Calculated defect formation energy and maximum atomic spin moment of point defects in crystals that contain cobalt

This table holds calculated defect formation energy and maximum atomic spin moment for 10 point defects in crystals that contain cobalt. The method is PBE, the program VASP.

```
crystal,crystal structure,defect,defect formation energy (eV),max. spin moment of an atom (μB)
Co3W,Cu3Au type,"B interstitial, cell of 33 atoms",0.03,0.2
Al6CoIr5,Cmmm,"Al-on-Ir antisite (site 3 of 3), cell of 36 atoms",2.29,0.7
Al3CoPtRh,P4mm,"Pt-on-Co antisite, cell of 24 atoms",-0.53,0.9
CoAs,Pnma,"Co-on-As antisite, cell of 32 atoms",2.35,1.9
Cs2CoNiCl6,P-3m1,"Cs interstitial, cell of 31 atoms",-0.31,2.4
CoCl2,–,"Cl vacancy, sheet, cell of 35 atoms",1.72,2.5
NaCo5O3F5,Cm,"H interstitial, cell of 29 atoms",-0.13,2.6
Mn2Co21B6,Fm-3m,"Co vacancy (12-fold site), cell of 28 atoms",0.94,2.8
Fe5CoNi2Pd2,P2/m,"Ni-on-Pd antisite, cell of 30 atoms",0.00,2.8
MnFe2Co6Si3,I4/mmm,"Fe-on-Si antisite (site 1 of 2), cell of 24 atoms",1.48,3.1
```

No clear link between defect formation energy and maximum atomic spin moment appears in these data. The Co-on-As antisite in CoAs has the highest defect formation energy, 2.35 eV, and the Pt-on-Co antisite in Al3CoPtRh the lowest, −0.53 eV. Each defect is neutral, and its energy counts atoms as exchanged with the pure elements.